# Crystals of space group P-3m1 that contain oxygen and their band gap, elastic constant C33 and elastic constant C12

Listed here are 10 crystals of space group P-3m1 that contain oxygen with their band gap, elastic constant C33 and elastic constant C12. All values were calculated with PBEsol in the unnamed code.

```
crystal,band gap (eV),C33 (GPa),C12 (GPa)
ScInW2O8,3.2,37.3,44
Ca2MgO3,4.0,252.1,79
Ba5Ta2Nb2O15,3.2,189.0,82
AlGaCu2O4,1.4,538.8,83
Sr5Ta2Nb2O15,3.1,199.5,90
Sr3Zr2RuO9,0.0,262.8,110
Ba3ZrNb2O9,0.0,282.5,112
Ca2ZnO3,3.1,230.7,116
Ti3Mo3C2O4,0.0,514.7,146
Y2O3,4.1,181.4,149
```

In general, a higher elastic constant C33 goes with a smaller band gap in this table, though not in every case. This does not hold for Ca2MgO3 and Sr5Ta2Nb2O15. The elastic constant C33 of Ca2MgO3 is higher (252.1 GPa against 199.5 GPa), while its band gap is larger (4.0 eV against 3.1 eV).

Measured band gaps are usually larger than those obtained with PBEsol.